**Results for crystals of three elements: volumes per atom**

The table below lists the volumes per atom of 9 crystals of three elements, calculated with PET-OMAD-S in UPET 0.3.1. The mean atomic mass in the table is not a calculated result but follows directly from the chemical formula.

| crystal | mean atomic mass (u) | volume per atom (Å³) |
|---|---|---|
| LiAl2Hg2 (P4/nmm) | 92.42 | 20.9 |
| WMoO6 (Pmma) | 46.97 | 13.9 |
| ZnCdP4 (F222) | 50.28 | 19.8 |
| ScAuGe (P4/nmm) | 104.85 | 21.1 |
| Zn4BeSe5 (I-4m2) | 66.54 | 21.2 |
| Na2Cd3Te4 (P-43m) | 99.29 | 33.6 |
| YNi4B (P6/mmm) | 55.75 | 12.0 |
| Ba4I5Cl3 (Pm) | 107.51 | 36.5 |
| Li3AgCl4 (Pm-3m) | 33.81 | 18.0 |

The largest volume per atom in the table belongs to Ba4I5Cl3 (36.5 Å³), whereas the smallest volume per atom is found for YNi4B (12.0 Å³). The mean atomic mass and the volume per atom show a broad tendency to go together. Crystals with a higher mean atomic mass mostly also have a larger volume per atom. A counterexample is provided by YNi4B and Li3AgCl4. The former has the higher mean atomic mass, 55.75 u as opposed to 33.81 u, but the smaller volume per atom, 12.0 Å³ as opposed to 18.0 Å³.